Given: the minimum direct gap and electron affinity of 10 films that contain phosphorus, as calculated with PW91 in GPAW 26.7.0. All crystal structures had first been relaxed with PBEsol.

```
crystal,crystal structure,film,minimum direct gap (eV),electron affinity (eV)
Al2GaAsP2(11-20),P3m1,5.9 Å,0.473,5.092
Al3GaSb3P(010),Cm,8.5 Å,1.157,4.010
InP(110),–,"8 Å, P at the surface",1.291,3.966
Ga2PN(11-20),P3m1,5.3 Å,1.309,4.370
AlGa2As2P(100),I-4m2,4.0 Å,1.676,3.780
GaInBP3(11-20),P3m1,3.7 Å,1.679,3.698
ZnP2(001),P4_12_12,9.2 Å,1.693,3.643
Ga2AsP(11-20),R3m,7.8 Å,1.708,3.969
GaInAsP(11-20),P3m1,4.1 Å,1.921,3.568
Li3PS4(100),I-42m,8.3 Å,2.074,3.737
```

Of these, Al2GaAsP2(11-20) has the largest electron affinity (5.092 eV) and GaInAsP(11-20) the smallest electron affinity (3.568 eV). Crystals with a larger electron affinity mostly have a smaller minimum direct gap. The tendency does not hold for Ga2AsP(11-20) against AlGa2As2P(100). With an electron affinity of 3.969 eV against 3.780 eV, Ga2AsP(11-20) still has a minimum direct gap of 1.708 eV, which is larger than the 1.676 eV of AlGa2As2P(100).